### Computed defect formation energy and outward shift of the neighbours of point defects in crystals that contain nitrogen

The table below lists 16 point defects in crystals that contain nitrogen together with their defect formation energy and outward shift of the neighbours, all of which were calculated with PBEsol in VASP.

```
crystal    crystal structure                                                                defect  defect formation energy (eV)  mean outward shift of neighbours (Å)
LiH2N                    I-4                             H vacancy (site 2 of 2), cell of 31 atoms                          2.60                                  0.04
ScInN2                  P3m1                     Sc-on-In antisite (site 1 of 3), cell of 36 atoms                         -4.22                                 -0.04
Hf3C2N                  Immm                                           N vacancy, cell of 29 atoms                          3.69                                  0.07
Y2Sc5N7                 R-3m                            Sc vacancy (site 3 of 3), cell of 41 atoms                          9.79                                  0.17
MgSe3N                     –                            Se-on-Mg antisite, sheet, cell of 30 atoms                          2.83                                  0.10
MgGeN2                  P3m1  Ge vacancy, +2% biaxial strain in the (0001) plane, cell of 35 atoms                          6.49                                  0.45
Sc2AlN3                P-3m1                                   Sc-on-Al antisite, cell of 24 atoms                         -1.15                                  0.06
Li2SnN2                P-3m1                                          Li vacancy, cell of 44 atoms                          2.35                                 -0.08
GaInSbN                  R3m                                   Ga-on-In antisite, cell of 28 atoms                          0.16                                 -0.21
Ga2InSbN2               Imm2                                   Sb-on-In antisite, cell of 30 atoms                          0.37                                  0.01
Ta2Nb3CN4                 Cm                    Nb vacancy (next to 2 C and 4 N), cell of 29 atoms                          4.08                                  0.14
ZrHf7C4N4               Fmm2                             C vacancy (site 1 of 2), cell of 31 atoms                          2.04                                  0.08
YAl2N3                Cmc2_1                             N vacancy (3-fold site), cell of 35 atoms                          4.67                                  0.01
YSc2InN4                P2/m                                          In vacancy, cell of 31 atoms                          4.85                                  0.11
Al2GaInN4                 Cm                                   Al-on-Ga antisite, cell of 32 atoms                         -1.79                                 -0.04
Sc3GaInN5                 Cm                   N vacancy (next to 1 Ga and 5 Sc), cell of 29 atoms                          3.54                                  0.06
```

The table suggests that the defect formation energy follows the outward shift of the neighbours in the same direction, so that a larger outward shift of the neighbours generally goes along with a higher defect formation energy. The C vacancy in ZrHf7C4N4 and the N vacancy in YAl2N3 run against this tendency. The C vacancy in ZrHf7C4N4 has the larger outward shift of the neighbours (0.08 Å against 0.01 Å), while its defect formation energy of 2.04 eV is lower than the 4.67 eV of the N vacancy in YAl2N3.